## Calculation of change in volume per atom, distance to the site's neighbours and density of states near the Fermi level for tin-doped crystals

This table contains 7 tin-doped crystals. Their change in volume per atom, distance to the site's neighbours and density of states near the Fermi level were computed in the unnamed plane-wave code with HSE12.

\begin{tabular}{lrrrrr}
\hline
crystal & crystal structure & defect & change in volume (\%) & mean distance to neighbours (Å) & DOS within 0.4 eV of the Fermi level (states/eV per atom) \\
\hline
InPt7 & Fm-3m & Sn-doped, cell of 32 atoms & 0.14 & 2.8007 & 0.721 \\
AlPt3 & Cu3Au type & Sn-doped, cell of 32 atoms & 1.36 & 2.8010 & 0.438 \\
Nb2GaC & P6\_3/mmc & Sn-doped, cell of 32 atoms & 1.17 & 3.0043 & 0.289 \\
NiSi & P2\_13 & Sn-doped, cell of 32 atoms & 2.91 & 2.5423 & 0.227 \\
AlCo2Si2 & P-3m1 & Sn-doped, cell of 45 atoms & 1.52 & 2.4226 & 0.204 \\
CuPd & CsCl type & Sn-doped, cell of 32 atoms & 1.45 & 2.6302 & 0.188 \\
Si2Ge9C & P3m1 & Sn-doped, cell of 36 atoms & 1.79 & 2.5602 & 0.045 \\
\hline
\end{tabular}

Of all entries, Sn-doped NiSi has the largest change in volume per atom, at 2.91 %, while Sn-doped InPt7 has the smallest, at 0.14 %. Where the distance to the site's neighbours is larger, the change in volume per atom is mostly smaller. An exception is found in Sn-doped AlPt3 and Sn-doped InPt7: the distance to the site's neighbours of Sn-doped AlPt3 is larger (2.8010 Å against 2.8007 Å), yet its change in volume per atom is larger (1.36 % against 0.14 %). For the 3 entries that contain silicon, the mean change in volume per atom comes to 2.07 %. The other entries give a mean of 1.03 %. For Sn-doped InPt7 and Sn-doped AlPt3, the distances to the site's neighbours of 2.8007 Å and 2.8010 Å are close, whereas the changes in volume per atom, 0.14 % and 1.36 %, are not.